# Crystals of four elements: mean nearest-neighbour distance and formation energy

The table lists the mean nearest-neighbour distance and formation energy of 9 crystals of four elements, calculated with PBEsol in VASP.

| crystal | mean nearest-neighbour distance (Å) | formation energy (eV/atom) |
|---|---|---|
| Sc2V2NiCu (P4/mmm) | 2.651 | 0.022 |
| In2AuSn2Sb (R3m) | 2.901 | −0.051 |
| Zr2HfSiC4 (P3m1) | 2.065 | −0.149 |
| Ga4SbAsP4 (R3m) | 2.394 | −0.155 |
| CuAg3Pd2Sn2 (Pm) | 2.765 | −0.205 |
| Al3InAs3P (Amm2) | 2.434 | −0.388 |
| Zr2NbSnO8 (Amm2) | 2.046 | −2.811 |
| NaCeTi2O6 (Fm-3m) | 2.082 | −3.045 |
| YAlSi2O7 (C2) | 1.705 | −3.142 |

Sc2V2NiCu has the highest formation energy in the table, at 0.022 eV/atom, and YAlSi2O7 the lowest, at −3.142 eV/atom. In general, where the mean nearest-neighbour distance is larger, the formation energy is higher too. The trend fails for Al3InAs3P against Zr2HfSiC4: Al3InAs3P leads in mean nearest-neighbour distance (2.434 Å against 2.065 Å), but its formation energy is lower (−0.388 eV/atom against −0.149 eV/atom). For the 3 crystals that contain oxygen, the formation energy averages −2.999 eV/atom. The rest average −0.154 eV/atom.